**Table of defect formation energy and maximum shift of a host atom for point defects in crystals that contain tellurium**

For 12 point defects in crystals that contain tellurium, defect formation energy and maximum shift of a host atom were calculated with LDA using the unnamed plane-wave code. The results are listed below.

```
crystal,crystal structure,defect,defect formation energy (eV),max. shift of a host atom (Å)
Mg3Cd5Te6Se2,R3m,"Mg-on-Cd antisite (site 2 of 5), cell of 48 atoms",-0.961,0.023
CoPdTe4,P2/m,"Pd-on-Co antisite, −1.6% biaxial strain in the (001) plane, cell of 24 atoms",-0.222,0.160
Zn3BeCd4Te8,Pm,"Zn-on-Cd antisite (site 2 of 4), cell of 32 atoms",-0.119,0.155
Zn2CdHg2Te5,Cm,"Hg-on-Zn antisite (site 2 of 2), cell of 30 atoms",0.518,0.166
Te,P3_121,"H interstitial, cell of 28 atoms",1.119,0.372
TaNbTe2S2,P-6m2,"Te vacancy, cell of 23 atoms",1.545,0.242
CdPbTe2,R-3m,"Cd-on-Te antisite, cell of 28 atoms",1.584,0.122
Hg8Te2Se3S3,P3m1,"Hg vacancy (site 8 of 8), cell of 47 atoms",1.660,0.482
La7PdRuTe2,Cm,"La vacancy (site 1 of 7), cell of 32 atoms",1.916,0.484
Bi3Sb3Te5Se4,–,"Se vacancy (next to 2 Bi and 4 Sb), sheet, cell of 29 atoms",1.970,0.202
Cr2Te3,R-3,"Te interstitial, cell of 31 atoms",2.693,2.963
YBiTeO2,I4mm,"Bi vacancy, cell of 24 atoms",3.362,0.207
```

Values of defect formation energy range from -0.961 eV for the Mg-on-Cd antisite in Mg3Cd5Te6Se2 to 3.362 eV for the Bi vacancy in YBiTeO2. Crystals with a higher defect formation energy mostly have a larger maximum shift of a host atom as well. An exception: the Cd-on-Te antisite in CdPbTe2 has a defect formation energy of 1.584 eV against 0.518 eV for the Hg-on-Zn antisite in Zn2CdHg2Te5, so the higher value, but a maximum shift of a host atom of 0.122 Å against 0.166 Å, which is smaller.

Energies are for neutral defects, referenced to the pure elements as the source and sink of atoms.